In this example we computed the band gap and effective hole mass of 8 crystals that contain germanium. Every calculation used SCAN and was run in VASP. We did not relax the structures in this step. They had already been relaxed with r2SCAN+rVV10.

```json
[
  {"crystal": "HfTi2GeO8", "structure": "Pmm2", "band gap (eV)": 2.724, "hole mass (mₑ)": 2.13},
  {"crystal": "AlGeTe3", "structure": "P-31m", "band gap (eV)": 1.285, "hole mass (mₑ)": 0.32},
  {"crystal": "Ge4TeSe2S", "structure": "Pm", "band gap (eV)": 0.830, "hole mass (mₑ)": 1.02},
  {"crystal": "Ge8Te3Se4S", "structure": "Pm", "band gap (eV)": 0.742, "hole mass (mₑ)": 0.44},
  {"crystal": "Ge4TeSe3", "structure": "Pm", "band gap (eV)": 0.698, "hole mass (mₑ)": 0.37},
  {"crystal": "ScGeSbS4", "structure": "R3m", "band gap (eV)": 0.577, "hole mass (mₑ)": 0.65},
  {"crystal": "Ge4SnTe4Se", "structure": "R3m", "band gap (eV)": 0.518, "hole mass (mₑ)": 0.20},
  {"crystal": "Ge2TeSe", "structure": "Pmn2_1", "band gap (eV)": 0.455, "hole mass (mₑ)": 0.21}
]
```

Looking down the effective hole mass column, we found the largest value for HfTi2GeO8 (2.13 mₑ) and the smallest for Ge4SnTe4Se (0.20 mₑ). As a rule, a larger effective hole mass went along with a larger band gap in this table. The rule was a tendency, and it had exceptions. Not all crystals followed this. Compared with AlGeTe3, ScGeSbS4 had a larger effective hole mass, 0.65 mₑ against 0.32 mₑ, and still a smaller band gap, 0.577 eV against 1.285 eV. We split the table into two groups. The 5 crystals that contain selenium had a mean effective hole mass of 0.45 mₑ, and the rest had a mean of 1.03 mₑ.